**Calculated density of states near the Fermi level and Fermi velocity of elemental crystals**

The density of states near the Fermi level and Fermi velocity of 8 elemental crystals are listed below. They were computed with Quantum ESPRESSO, using PBEsol. All structures had first been relaxed with PBE.

| crystal | DOS within 0.2 eV of the Fermi level (states/eV per atom) | mean Fermi velocity (×10⁵ m/s) |
|---|---|---|
| Pt (fcc) | 1.89 | 4.1 |
| Ta (bcc) | 1.35 | 5.9 |
| Co (fcc) | 1.17 | 3.8 |
| Ti (P6/mmm) | 0.98 | 2.2 |
| Ru (hcp) | 0.80 | 6.7 |
| Sn (I4_1/amd) | 0.50 | 12.4 |
| Al (hcp) | 0.41 | 15.2 |
| Au (hcp) | 0.31 | 12.7 |

Of all crystals in the table, Al has the highest Fermi velocity, at 15.2 ×10⁵ m/s. The lowest Fermi velocity belongs to Ti, at 2.2 ×10⁵ m/s. In most cases, a higher density of states near the Fermi level goes with a lower Fermi velocity. Pt does not fit the pattern when set beside Ti. Its density of states near the Fermi level is higher (1.89 states/eV per atom against 0.98 states/eV per atom). Its Fermi velocity is higher (4.1 ×10⁵ m/s against 2.2 ×10⁵ m/s).